Computed effective electron mass, effective hole mass and bulk modulus of selected crystals that contain boron

We report calculated effective electron mass, effective hole mass and bulk modulus for 17 crystals that contain boron. Calculations used GFN1-xTB in tblite.

```
crystal           electron mass (mₑ)  hole mass (mₑ)  bulk modulus (GPa)
B6AsN5 (P-62m)                   0.3            0.31               129.2
B3AsPN (Cm)                      0.4            0.22               206.7
B6SbAsP4 (C222)                  0.5            0.22               152.6
B3P2N (P3m1)                     0.5            0.37               214.1
BP (zinc blende)                 0.5            0.24               162.9
B4SbP3 (P-43m)                   0.5            0.20               148.7
InB3N4 (P-43m)                   0.6            1.08               249.2
B2PN (R3m)                       0.7            0.32               213.7
B5P3N2 (Imm2)                    0.7            0.36               220.5
B2PN (P3m1)                      0.7            0.37               217.8
B2PN (Ima2)                      0.9            0.38               241.0
B6P5N (P31m)                     0.9            0.37               186.8
B4P3N (P-43m)                    0.9            0.31               195.6
B3P2N (Imm2)                     1.1            0.32               207.9
B3PN2 (Cmc2_1)                   1.3            0.91               275.8
B6PN5 (P31m)                     1.6            0.88               320.5
GaB4N5 (R3m)                     2.9            2.78               291.4
```

The bulk modulus of B6PN5, 320.5 GPa, is the maximum of the set. The minimum, 129.2 GPa, belongs to B6AsN5. Crystals with a higher bulk modulus tend to have a larger effective hole mass. For B2PN (R3m) and B6P5N the trend does not hold: B2PN (R3m) has the higher bulk modulus (213.7 GPa, 186.8 GPa for B6P5N), and its effective hole mass of 0.32 mₑ is smaller than the 0.37 mₑ of B6P5N. B3AsPN and B6AsN5 also depart from the trend. B3AsPN has the higher bulk modulus (206.7 GPa against 129.2 GPa), but its effective hole mass is smaller than that of B6AsN5 (0.22 mₑ against 0.31 mₑ). For the subset of 14 crystals that contain nitrogen, the mean bulk modulus is 226.4 GPa. For the remaining crystals it is 154.7 GPa.